Calculated maximum shift of a host atom, outward shift of the neighbours, maximum gap near the Fermi level and defect formation energy, point defects in crystals that contain nitrogen

The table below lists the maximum shift of a host atom, outward shift of the neighbours, maximum gap near the Fermi level and defect formation energy of 11 point defects in crystals that contain nitrogen, all calculated with PBEsol in VASP 6.6.1.

```
crystal	crystal structure	defect	max. shift of a host atom (Å)	mean outward shift of neighbours (Å)	max. gap near the Fermi level (eV)	defect formation energy (eV)
ScInN2	P4/mmm	In-on-Sc antisite, cell of 32 atoms	0.065	0.0	0.578	4.22
YSc2InN4	R3m	Y-on-Sc antisite (site 1 of 2), cell of 32 atoms	0.071	0.1	0.639	0.47
MgGeN2	P3m1	N vacancy (next to 1 Ge and 3 Mg), cell of 35 atoms	0.135	0.0	0.719	1.67
MgGa2GeN4	Pmm2	Ga-on-Mg antisite, cell of 32 atoms	0.105	-0.1	1.054	1.55
Al3In5N8	Cm	N vacancy (site 6 of 8), cell of 31 atoms	0.307	0.0	1.258	3.09
Si3Sn3N8	Pm	Si-on-Sn antisite (site 2 of 3), cell of 28 atoms	0.404	-0.3	1.630	-3.86
Si3N4	I-43d	Si-on-N antisite, cell of 28 atoms	0.328	0.3	1.792	5.78
GaAl3N4	C222	N vacancy (next to 2 Al and 2 Ga), −2.4% biaxial strain in the (110) plane, cell of 31 atoms	0.170	-0.1	1.810	4.39
Hf3Ti3N4O6	Cm	Ti-on-Hf antisite (site 2 of 3), cell of 48 atoms	0.083	-0.1	1.884	0.87
ScAlN2	P3m1	Al vacancy, cell of 35 atoms	0.395	0.3	2.370	8.84
La2NCl3	Ibam	Cl-on-N antisite, cell of 24 atoms	0.620	0.5	2.800	2.23
```

The maximum shift of a host atom was largest for the Cl-on-N antisite in La2NCl3 (0.620 Å) and smallest for the In-on-Sc antisite in ScInN2 (0.065 Å). A larger maximum shift of a host atom tended to go with a larger maximum gap near the Fermi level in this table. One case ran the other way: the N vacancy in Al3In5N8, with the larger maximum shift of a host atom (0.307 Å against 0.083 Å for the Ti-on-Hf antisite in Hf3Ti3N4O6), had a maximum gap near the Fermi level of 1.258 eV, smaller than the 1.884 eV of the Ti-on-Hf antisite in Hf3Ti3N4O6.

Each defect was neutral, and its energy referred to exchange of atoms with the pure elements.